Maximum gap near the Fermi level and distance to the site's neighbours of point defects in crystals that contain antimony

Here we collect 13 point defects in crystals that contain antimony together with their maximum gap near the Fermi level and distance to the site's neighbours. Every value was calculated with PBE, using GPAW.

```
crystal       crystal structure                             defect  max. gap near the Fermi level (eV)  mean distance to neighbours (Å)
Li3SbTe4                  P-43m         As-doped, cell of 32 atoms                               0.386                           2.7456
Bi2Sb4Te6Se3                  –                    12.5% Sn, sheet                               0.400                           3.0168
NbFeSb             half-Heusler         Zr-doped, cell of 24 atoms                               0.428                           2.6433
Al3SbAs2                   P3m1         Sn-doped, cell of 24 atoms                               0.465                           2.6383
SnSb2Te4                      –                       25% P, sheet                               0.470                           2.8547
GeBiSbTe4                     –                    6.25% As, sheet                               0.475                           3.0735
Al4SbAs2P                  P3m1         Sn-doped, cell of 32 atoms                               0.494                           2.6090
Bi3SbTe6                      –  Br-doped, sheet, cell of 20 atoms                               0.523                           3.2990
Al4SbAs3                   Amm2                           16.7% Ge                               0.571                           2.4725
InSbSe3                       –                     16.7% P, sheet                               0.601                           2.6420
Li3Sb                     Fm-3m                           4.17% Pb                               0.661                           2.9189
BiSbS3                        –  Mg-doped, sheet, cell of 20 atoms                               0.703                           2.6964
BiSb3Te6                      –   P-doped, sheet, cell of 20 atoms                               0.774                           2.6612
```

The maximum gap near the Fermi level is largest for P-doped BiSb3Te6, at 0.774 eV, and smallest for As-doped Li3SbTe4, at 0.386 eV. For these crystals, the distance to the site's neighbours does not rise or fall in any regular way with the maximum gap near the Fermi level.